We calculated the density, band gap and mean nearest-neighbour distance of 16 crystals of space group Cm that contain chlorine with r2SCAN, using VASP 6.6.1, and collect the results here. The column with the mean atomic mass needs no calculation, since it follows from the formula.

\begin{tabular}{lrrrr}
\hline
crystal & density (g/cm³) & band gap (eV) & mean nearest-neighbour distance (Å) & mean atomic mass (u) \\
\hline
MnH4BrClO2 & 2.8 & 3.03 & 1.397 & 22.92 \\
Ti4Pb2ClO9F & 5.8 & 2.57 & 2.013 & 47.31 \\
Ca2Fe2BrClO4 & 3.7 & 0.84 & 2.193 & 37.12 \\
BaMgCl2F2 & 3.5 & 5.70 & 2.257 & 45.09 \\
SnPbBiSbCl2O4 & 6.9 & 2.04 & 2.400 & 79.15 \\
Cs3P2Br7Cl2 & 3.8 & 1.99 & 2.702 & 77.92 \\
CsGeBrCl2 & 3.5 & 1.69 & 2.705 & 71.27 \\
Cs3Mg3BrCl8 & 3.3 & 5.47 & 2.735 & 55.68 \\
CsGeBr2Cl & 3.8 & 1.62 & 2.743 & 80.16 \\
Rb2Au2I5Cl & 5.1 & 0.72 & 2.769 & 123.48 \\
In4BrCl3 & 4.4 & 1.37 & 2.864 & 80.69 \\
In4Br3Cl & 4.8 & 1.31 & 2.951 & 91.81 \\
Cs4As3Cl3 & 3.4 & 0.57 & 3.070 & 86.28 \\
Cs4Bi2AsCl3 & 3.8 & 0.24 & 3.121 & 113.09 \\
K2BrCl & 2.4 & 5.26 & 3.190 & 48.39 \\
Cs4Bi3Cl3 & 4.2 & 0.00 & 3.231 & 126.49 \\
\hline
\end{tabular}

There is a tendency for the mean nearest-neighbour distance and the mean atomic mass to rise together, so a larger mean nearest-neighbour distance usually comes with a higher mean atomic mass. Compare K2BrCl and CsGeBr2Cl. The mean nearest-neighbour distance is larger for K2BrCl (3.190 Å against 2.743 Å), but the mean atomic mass of K2BrCl is lower (48.39 u against 80.16 u), contrary to the trend. Whether all of these crystals can actually be made is not something these calculations tell us. Some exist only on paper.